Point defects in crystals that contain bromine: change in volume per atom and maximum gap near the Fermi level

For 12 point defects in crystals that contain bromine, change in volume per atom and maximum gap near the Fermi level were calculated with PBE, using GPAW 26.7.0.

```
crystal       crystal structure                                              defect  change in volume (%)  max. gap near the Fermi level (eV)
K2PtBr4                  P4/mmm     25% Se, +2.4% biaxial strain in the (001) plane                  -5.8                                 0.9
Cs3Sb2Br9                 P-3m1                                              25% Mg                  -2.8                                 2.2
CsTlBrCl                   P4mm                          Pb-doped, cell of 32 atoms                  -0.9                                 2.7
Li3BrCl2                   P3m1                           S-doped, cell of 48 atoms                  -0.7                                 4.2
CsK3Br4                   Im-3m                                              25% Se                  -0.6                                 2.7
CuHgSBr                    Pmma                                              25% Se                  -0.6                                 0.3
CaPdBr6                     R-3                          Pt-doped, cell of 32 atoms                   0.2                                 0.7
NaBr                  rock salt                          Se-doped, cell of 32 atoms                   0.3                                 3.2
CaMgAsBr                   Pmm2                          Te-doped, cell of 32 atoms                   0.9                                 1.0
Na4BrCl3                   Immm  8.33% Se, −0.75% biaxial strain in the (100) plane                   0.9                                 3.3
Cs2Au2Br3Cl3               Fmm2                           I-doped, cell of 30 atoms                   1.2                                 1.2
NaAgBrCl                    R3m                                            14.3% Pb                   5.2                                 2.4
```

The largest change in volume per atom belongs to NaAgBrCl with 14.3% Pb (5.2 %), the smallest to K2PtBr4 with 25% Se (-5.8 %). Between the change in volume per atom and the maximum gap near the Fermi level of these crystals no clear connection appears. Split by whether they contain sodium, the crystals give mean change in volume per atom values of 2.1 % (3 crystals) and -1.0 % (the rest).